**Computed values of mean nearest-neighbour distance and lattice parameter c for crystals of space group P312 that contain aluminium**

The following values of mean nearest-neighbour distance and lattice parameter c were computed for 11 crystals of space group P312 that contain aluminium. All calculations were performed with PBEsol in GPAW.

| crystal | mean nearest-neighbour distance (Å) | c (Å) |
|---|---|---|
| NbAl10Mo | 2.756 | 8.92 |
| TaCrAl10 | 2.715 | 8.84 |
| TaAl10Re | 2.730 | 8.85 |
| TiNbAl10 | 2.794 | 9.02 |
| TiTaAl10 | 2.785 | 8.97 |
| TaMnAl10 | 2.698 | 8.79 |
| Al10WMo | 2.739 | 8.84 |
| TaNbAl10 | 2.788 | 8.98 |
| TiAl10W | 2.758 | 8.95 |
| TaAl10Fe | 2.698 | 8.80 |
| NbAl10W | 2.757 | 8.92 |

On the whole, a larger mean nearest-neighbour distance is accompanied by a larger lattice parameter c, though some exceptions occur. Exceptions do occur. For Al10WMo, a mean nearest-neighbour distance of 2.739 Å is found together with a lattice parameter c of 8.84 Å, and for TaAl10Re, a mean nearest-neighbour distance of 2.730 Å together with a lattice parameter c of 8.85 Å. Thus Al10WMo has the larger mean nearest-neighbour distance, but its lattice parameter c is smaller.